The table lists the longitudinal speed of sound and elastic constant C44 of 8 crystals that contain copper. All values were calculated with MACE-MPA-0 in MACE 0.3.16.

| crystal | structure | longitudinal speed of sound (km/s) | C44 (GPa) |
|---|---|---|---|
| CuRh2Te4 | spinel | 3.760 | 21 |
| AlCuPt | P3m1 | 4.387 | 55 |
| CoCuPt | P3m1 | 4.610 | 59 |
| CoNiCu2 | P4mm | 5.362 | 99 |
| Cu2Mo | P6/mmm | 5.754 | 54 |
| Al3CuP2Se2 | P-4m2 | 5.804 | 42 |
| Al2InCuO4 | P-6m2 | 6.749 | 44 |
| Mg2ZnCuO4 | P4mm | 6.933 | 86 |

The longitudinal speed of sound and the elastic constant C44 show no clear relation in this table. Of all crystals in the table, Mg2ZnCuO4 has the highest longitudinal speed of sound, at 6.933 km/s. The lowest longitudinal speed of sound belongs to CuRh2Te4, at 3.760 km/s.